Below are 8 crystals that contain iridium with their formation energy, volume per atom, density of states near the Fermi level and Fermi velocity, as calculated in VASP with revTPSS.

<table>
<tr><th>crystal</th><th>structure</th><th>formation energy (eV/atom)</th><th>volume per atom (Å³)</th><th>DOS within 0.2 eV of the Fermi level (states/eV per atom)</th><th>mean Fermi velocity (×10⁵ m/s)</th></tr>
<tr><td>AgIrW2</td><td>Pmm2</td><td>0.235</td><td>15.1</td><td>0.6</td><td>4.03</td></tr>
<tr><td>PtIr</td><td>CsCl type</td><td>0.410</td><td>14.8</td><td>1.5</td><td>3.68</td></tr>
<tr><td>PtIr</td><td>Cmmm</td><td>0.231</td><td>14.8</td><td>1.2</td><td>5.73</td></tr>
<tr><td>PtIrSi</td><td>half-Heusler</td><td>-0.654</td><td>14.8</td><td>0.3</td><td>10.86</td></tr>
<tr><td>PtIrW2</td><td>Pmm2</td><td>-0.294</td><td>14.8</td><td>0.5</td><td>5.50</td></tr>
<tr><td>PtIr</td><td>R-3m</td><td>0.084</td><td>14.5</td><td>1.3</td><td>4.96</td></tr>
<tr><td>AlGaIr2</td><td>P4/mmm</td><td>-0.706</td><td>13.5</td><td>0.4</td><td>3.59</td></tr>
<tr><td>Al2RhIr</td><td>P4/mmm</td><td>-1.016</td><td>13.3</td><td>0.3</td><td>4.49</td></tr>
</table>

The volume per atom ranges from 13.3 Å³ for Al2RhIr up to 15.1 Å³ for AgIrW2. There is a rough trend that the volume per atom is larger where the formation energy is higher.

PtIr (R-3m) and PtIrSi do not follow this. The formation energy of PtIr (R-3m) is higher (0.084 eV/atom versus -0.654 eV/atom), but its volume per atom of 14.5 Å³ is smaller than the 14.8 Å³ of PtIrSi. The 5 crystals that contain platinum have a mean volume per atom of 14.7 Å³, the others one of 14.0 Å³.